For this report I calculated the density of states near the Fermi level and Fermi velocity of 8 crystals that contain carbon with optB88-vdW, using CP2K 2026.2, and the results are collected in the table. The crystal structures used here had already been relaxed with r2SCAN. Unlike the other columns, the mean atomic mass comes from the formula and not from the calculations. Whether all of these crystals can be made is not something calculations of this kind can show, and some are known only on paper.

```
crystal          DOS within 0.2 eV of the Fermi level (states/eV per atom)  mean Fermi velocity (×10⁵ m/s)  mean atomic mass (u)
NbGaCS (R3m)                                                          0.20                             3.8                 51.68
HfTiCN (P4/mmm)                                                       0.30                             6.6                 63.09
ZrNbC2 (R-3m)                                                         0.32                             6.1                 52.04
Ti2CN (R-3m)                                                          0.34                             5.8                 30.44
MoC (Cmcm)                                                            0.51                             5.8                 53.98
TiTaCN (R3m)                                                          0.34                             6.5                 63.71
ScNbCS (R3m)                                                          0.31                             3.0                 45.48
NbC (rock salt)                                                       0.37                             8.0                 52.46
```

Crystals with a higher Fermi velocity mostly have a higher mean atomic mass as well, though this is a tendency and not a strict rule. I noticed at least one case that does not fit. With 8.0 ×10⁵ m/s, the Fermi velocity of NbC is higher than the 6.5 ×10⁵ m/s of TiTaCN, but the mean atomic mass of NbC is lower, at 52.46 u against 63.71 u.